## Table of transverse speed of sound, volume per atom, formation energy and density for crystals that contain boron

The transverse speed of sound, volume per atom, formation energy and density of 13 crystals that contain boron are given in the table. All of them were obtained from calculations with PET-OMAD-S in UPET.

```
crystal    structure  transverse speed of sound (km/s)  volume per atom (Å³)  formation energy (eV/atom)  density (g/cm³)
AlBN2            R3m                              6.68                  8.20                     -1.0574              3.3
Ti2NbB6         R-3m                              6.49                  8.61                     -1.0287              5.4
Nb2MoB6         R-3m                              4.94                  8.94                     -0.6292              7.2
Ta2NbB6         R-3m                              4.20                  9.06                     -0.7458             10.6
AlGaBN3         P3m1                              4.68                  9.25                     -0.8408              4.5
MgB2          P6/mmm                              6.74                  9.49                     -0.1394              2.7
Zr2TiB6         R-3m                              6.10                  9.56                     -1.0651              5.7
MoB         I4_1/amd                              4.48                 10.16                     -0.5574              8.7
Ga7BN8            Pm                              4.36                 10.55                     -0.6202              6.0
B3SbAsP         P3m1                              4.37                 14.26                      0.0643              5.0
ScAl2B5P8         Cm                              4.55                 14.55                     -0.2078              2.9
ScAlGaBP4         P1                              3.03                 18.74                     -0.3814              3.1
In2BAsP2        Imm2                              2.88                 20.75                     -0.0707              5.0
```

As a rough guide, the crystals whose volume per atom is larger are mostly the ones whose transverse speed of sound is lower. An example that does not fit is ScAl2B5P8, whose volume per atom of 14.55 Å³ is larger than the 9.06 Å³ of Ta2NbB6, while its transverse speed of sound, at 4.55 km/s, is higher than the 4.20 km/s of Ta2NbB6. MgB2 has the highest transverse speed of sound in the table, at 6.74 km/s. The lowest transverse speed of sound belongs to In2BAsP2, at 2.88 km/s.

One caution: a calculation of this kind does not show that a crystal can be made. Some of the ones here exist only on paper.